### Results for crystals that contain tellurium: minimum direct gaps

We calculated the minimum direct gaps of 7 crystals that contain tellurium with HSE03, running VASP, and the values are set out in the table below. All structures used here had first been relaxed with PBEsol. No calculation was needed for the mean atomic mass, which was obtained from the formula of each crystal.

| crystal | mean atomic mass (u) | minimum direct gap (eV) |
|---|---|---|
| Mg2Hg3Te5 (Imm2) | 128.84 | 0.942 |
| In2Te5 (I4/m) | 123.95 | 1.287 |
| KAgTe (P4/nmm) | 91.52 | 1.439 |
| TaAu3Te2Se2 (Cmm2) | 148.13 | 1.835 |
| ZnTe (wurtzite) | 96.49 | 2.119 |
| Ba3Te2Se (P-6m2) | 124.36 | 2.638 |
| Rb2Te (antifluorite) | 99.51 | 2.784 |

Across these crystals, the minimum direct gap did not follow the mean atomic mass in any recognisable way. With a mean atomic mass of 123.95 u for In2Te5 and 124.36 u for Ba3Te2Se, the two were almost equal in this respect, yet their minimum direct gap differed clearly, at 1.287 eV against 2.638 eV. Of all the crystals listed, Rb2Te had the largest minimum direct gap and Mg2Hg3Te5 the smallest.